### Calculated Young's modulus, density and elastic constant C12 for crystals of two elements

We use UPET 0.3.1 with PET-MAD-S 1.6 to calculate the Young's modulus, density and elastic constant C12 of 11 crystals of two elements. The table shows the results.

```json
[
  {"crystal": "TlCl", "structure": "rock salt", "Young's modulus (GPa)": 15.72, "density (g/cm³)": 6.0, "C12 (GPa)": 9},
  {"crystal": "Ge4Sn", "structure": "I-4m2", "Young's modulus (GPa)": 79.05, "density (g/cm³)": 5.4, "C12 (GPa)": 27},
  {"crystal": "GaSb", "structure": "wurtzite", "Young's modulus (GPa)": 77.69, "density (g/cm³)": 5.5, "C12 (GPa)": 32},
  {"crystal": "LiCd", "structure": "Fd-3m", "Young's modulus (GPa)": 42.24, "density (g/cm³)": 5.3, "C12 (GPa)": 39},
  {"crystal": "Th2Al", "structure": "I4/mcm", "Young's modulus (GPa)": 64.08, "density (g/cm³)": 9.6, "C12 (GPa)": 50},
  {"crystal": "LuHg", "structure": "CsCl type", "Young's modulus (GPa)": 80.35, "density (g/cm³)": 13.2, "C12 (GPa)": 65},
  {"crystal": "Ag3Sb", "structure": "Cu3Au type", "Young's modulus (GPa)": 61.03, "density (g/cm³)": 9.6, "C12 (GPa)": 85},
  {"crystal": "AlCu3", "structure": "Cu3Au type", "Young's modulus (GPa)": 161.11, "density (g/cm³)": 7.5, "C12 (GPa)": 110},
  {"crystal": "FeSi", "structure": "P2_13", "Young's modulus (GPa)": 332.92, "density (g/cm³)": 6.5, "C12 (GPa)": 136},
  {"crystal": "NbN", "structure": "I4_1md", "Young's modulus (GPa)": 516.66, "density (g/cm³)": 8.1, "C12 (GPa)": 145},
  {"crystal": "Cu5Mo", "structure": "P6_322", "Young's modulus (GPa)": 139.69, "density (g/cm³)": 9.3, "C12 (GPa)": 149}
]
```

Cu5Mo has the highest elastic constant C12 in the table (149 GPa), and TlCl has the lowest elastic constant C12 (9 GPa). Crystals with a higher Young's modulus tend to have a higher elastic constant C12 as well. The trend breaks for Ge4Sn and Ag3Sb. Although the Young's modulus of Ge4Sn is higher (79.05 GPa, compared with 61.03 GPa for Ag3Sb), the elastic constant C12 of Ge4Sn is lower (27 GPa, compared with 85 GPa).